I ran r2SCAN calculations in the unnamed plane-wave code on 13 crystals that contain aluminium to get their formation energy and effective electron mass. The table gives the results. I did not calculate the mean atomic mass. It comes from the chemical formula alone.

```
crystal     structure  formation energy (eV/atom)  mean atomic mass (u)  electron mass (mₑ)
ZnAl4As4Se        R3m                       -0.67                    55               0.341
Mg2TaAlO6       Fm-3m                       -2.70                    35               0.348
AlGa2In3P6       P31m                       -0.44                    58               0.162
Al3AsP2         P-4m2                       -0.70                    36               0.307
Sc2AlN3         P-3m1                       -1.87                    26               0.336
ScAlN2         P4/mmm                       -1.62                    25               0.282
Al3Ga2InP6         Cm                       -0.59                    43               0.275
HfAl2PbO6      P4/mmm                       -2.73                    54               0.554
ScTaVAlO8         I-4                       -2.98                    36               1.559
Al2Ga4AsP5       Pmm2                       -0.58                    47               0.381
YAlInN3            Cm                       -1.09                    45               0.354
ScAlBi2O6          R3                       -2.23                    59               1.113
Al7As6P            R3                       -0.65                    48               0.317
```

In this set the effective electron mass is smallest for AlGa2In3P6 (0.162 mₑ) and largest for ScTaVAlO8 (1.559 mₑ). On the whole, the effective electron mass is smaller where the formation energy is higher. Compare Al2Ga4AsP5 with ScAlN2: the first has the higher formation energy (-0.58 eV/atom against -1.62 eV/atom) and still the larger effective electron mass (0.381 mₑ against 0.282 mₑ).